The table lists the distance to the site's neighbours and maximum gap near the Fermi level of 11 germanium-doped crystals, as calculated with PBEsol in the unnamed plane-wave code.

| crystal | crystal structure | defect | mean distance to neighbours (Å) | max. gap near the Fermi level (eV) |
|---|---|---|---|---|
| SiO2 | P6_322 | Ge-doped, cell of 36 atoms | 1.7321 | 5.1 |
| ZnSnP2 | I-42d | Ge-doped, cell of 40 atoms | 2.3588 | 0.8 |
| Sn2SeS3 | – | Ge-doped, sheet, cell of 36 atoms | 2.4667 | 0.8 |
| ScGa2InO6 | P-3m1 | Ge-doped, cell of 30 atoms | 1.8762 | 1.9 |
| MgTe | wurtzite | Ge-doped, cell of 36 atoms | 2.7162 | 1.3 |
| ZnGa2O4 | spinel | Ge-doped, cell of 28 atoms | 2.0901 | 1.1 |
| Al2GaInN4 | Cm | Ge-doped, cell of 32 atoms | 1.9143 | 1.3 |
| AlGaInP3 | C2 | Ge-doped, cell of 36 atoms | 2.4013 | 1.0 |
| Ga2AsP | P-4m2 | Ge-doped, cell of 32 atoms | 2.4000 | 0.9 |
| ScBiSb2Te6 | – | Ge-doped, sheet, cell of 20 atoms | 2.9347 | 0.8 |
| Y2Si2O7 | P2_1/m | Ge-doped, cell of 44 atoms | 1.7531 | 4.8 |

Of all crystals listed, Ge-doped ScBiSb2Te6 has the largest distance to the site's neighbours (2.9347 Å), while Ge-doped SiO2 has the smallest (1.7321 Å). On the whole, a larger maximum gap near the Fermi level goes together with a smaller distance to the site's neighbours in this table. An exception is found in Ge-doped MgTe and Ge-doped ZnSnP2: although the maximum gap near the Fermi level of Ge-doped MgTe is larger (1.3 eV against 0.8 eV), its distance to the site's neighbours is larger than that of Ge-doped ZnSnP2 (2.7162 Å against 2.3588 Å). The mean distance to the site's neighbours is 1.8629 Å for the 4 crystals that contain oxygen and 2.4560 Å for the others.